**Calculated density and volume per atom of crystals of space group Pm-3m that contain gallium**

The following table holds calculated density and volume per atom for 12 crystals of space group Pm-3m that contain gallium. We run all calculations with r2SCAN in the unnamed code.

| crystal | density (g/cm³) | volume per atom (Å³) |
|---|---|---|
| Ca3GaO | 3.14 | 21.76 |
| YGa6 | 4.23 | 28.48 |
| Sr3GaO | 4.31 | 26.87 |
| LaGa6 | 4.70 | 28.11 |
| GaAl3As4 | 5.07 | 18.42 |
| Ba3GaO | 5.17 | 31.99 |
| Ga4P3N | 5.30 | 15.11 |
| GaIn3P4 | 5.62 | 19.87 |
| Y3GaO | 5.68 | 20.60 |
| Ga3AlAs4 | 5.94 | 18.73 |
| Ga4PN3 | 6.39 | 11.42 |
| Ga3InN | 6.63 | 16.93 |

As a rule, where the density is higher, the volume per atom is smaller. The tendency does not hold for Ba3GaO and Ca3GaO. With 5.17 g/cm³ against 3.14 g/cm³, Ba3GaO has the higher density, yet its volume per atom (31.99 Å³) is larger than that of Ca3GaO (21.76 Å³). Ba3GaO is denser than Ca3GaO even though its volume per atom is larger. The reason is that its atoms are heavier on average: 100 u against 41 u. Y3GaO and GaAl3As4 likewise go against it. With 5.68 g/cm³, Y3GaO has a higher density than GaAl3As4 with 5.07 g/cm³, yet the volume per atom of Y3GaO (20.60 Å³) is larger than that of GaAl3As4 (18.42 Å³). Heavier atoms explain why Y3GaO beats GaAl3As4 in density despite a larger volume per atom. The mean atomic masses are 70 u for Y3GaO and 56 u for GaAl3As4. On average, the volume per atom comes to 14.49 Å³ for the 3 crystals that contain nitrogen and to 23.87 Å³ for the rest.